# Crystals of space group C2/m: band gap, mean nearest-neighbour distance, density and effective hole mass

Below are 6 crystals of space group C2/m. We calculated their band gap, mean nearest-neighbour distance, density and effective hole mass with rev-vdW-DF2, using VASP 6.6.1.

| crystal | band gap (eV) | mean nearest-neighbour distance (Å) | density (g/cm³) | hole mass (mₑ) |
|---|---|---|---|---|
| Zr4HfPtS12 | 0.84 | 2.508 | 4.7 | 0.88 |
| B2SbN3 | 0.65 | 1.556 | 4.1 | 1.73 |
| W2Te3Se | 0.76 | 2.644 | 9.4 | 1.62 |
| Pt3SnS8 | 0.70 | 2.420 | 6.7 | 0.72 |
| MnI2 | 1.08 | 2.876 | 5.2 | 0.66 |
| GeSnO3 | 0.78 | 1.946 | 5.8 | 0.49 |

The band gap spans from 0.65 eV for B2SbN3 to 1.08 eV for MnI2. Crystals with a larger band gap tend to have a larger mean nearest-neighbour distance as well. Compare Zr4HfPtS12 (band gap 0.84 eV, mean nearest-neighbour distance 2.508 Å) with W2Te3Se (band gap 0.76 eV, mean nearest-neighbour distance 2.644 Å). Zr4HfPtS12 has the larger band gap, yet the smaller mean nearest-neighbour distance.